Density of states near the Fermi level and work function of films that contain tantalum

The table lists the density of states near the Fermi level and work function of 7 films that contain tantalum, all calculated with revPBE in Quantum ESPRESSO 7.5. The atoms sit where a prior PBEsol relaxation put them.

<table>
<tr><th>crystal</th><th>film</th><th>DOS within 0.2 eV of the Fermi level (states/eV per atom)</th><th>work function (eV)</th></tr>
<tr><td>TaSi2(0001)</td><td>9 Å, Si at the surface</td><td>0.770</td><td>4.07</td></tr>
<tr><td>TaSiSn(0001)</td><td>9 Å, Sn at the surface</td><td>0.695</td><td>3.68</td></tr>
<tr><td>TaAlSi(0001)</td><td>9 Å, Al at the surface</td><td>0.539</td><td>4.06</td></tr>
<tr><td>TaN(11-20)</td><td>7 Å, Ta at the surface</td><td>0.538</td><td>4.34</td></tr>
<tr><td>Ta3W2N5(11-20)</td><td>7 Å, W at the surface</td><td>0.514</td><td>4.62</td></tr>
<tr><td>TaNbC2(110)</td><td>11 Å, Nb at the surface</td><td>0.349</td><td>3.44</td></tr>
<tr><td>TaSiAs(0001)</td><td>9 Å, As at the surface</td><td>0.320</td><td>4.25</td></tr>
</table>

Sorting by work function does not put the density of states near the Fermi level in any recognisable order. The work function barely separates TaSi2(0001) (4.07 eV) from TaAlSi(0001) (4.06 eV). The density of states near the Fermi level does: 0.770 states/eV per atom against 0.539 states/eV per atom. The highest density of states near the Fermi level belongs to TaSi2(0001), at 0.770 states/eV per atom, and the lowest density of states near the Fermi level to TaSiAs(0001), at 0.320 states/eV per atom.